What follows are the calculated mean nearest-neighbour distance, density and density of states near the Fermi level of 10 crystals of space group I4/mmm. The method was r2SCAN, and the program was VASP.

| crystal | mean nearest-neighbour distance (Å) | density (g/cm³) | DOS within 0.2 eV of the Fermi level (states/eV per atom) |
|---|---|---|---|
| KC2 | 1.84 | 1.5 | 1.32 |
| V2O5 | 1.78 | 2.8 | 0.25 |
| Sc2CuO4 | 2.01 | 4.8 | 0.09 |
| MgCu2 | 2.55 | 6.1 | 0.32 |
| Sr2WO4 | 2.14 | 7.1 | 0.31 |
| BaRh2Ge2 | 2.64 | 7.6 | 0.24 |
| SrPd2Sb2 | 2.85 | 7.6 | 0.36 |
| InAu3Sb2 | 2.78 | 11.3 | 0.39 |
| Rh | 2.66 | 12.1 | 1.39 |
| Pt5Ir4 | 2.74 | 21.7 | 1.41 |

The mean nearest-neighbour distance and the density mostly move together. A larger mean nearest-neighbour distance usually comes with a higher density. SrPd2Sb2 and Rh go against this tendency. SrPd2Sb2 has the larger mean nearest-neighbour distance, 2.85 Å against 2.66 Å. Yet its density is lower, 7.6 g/cm³ against 12.1 g/cm³. A similar mean nearest-neighbour distance does not guarantee a similar density. InAu3Sb2 and Pt5Ir4 show this, with mean nearest-neighbour distance values of 2.78 Å and 2.74 Å but density values of 11.3 g/cm³ and 21.7 g/cm³. The density spans a range from 1.5 g/cm³ for KC2 to 21.7 g/cm³ for Pt5Ir4.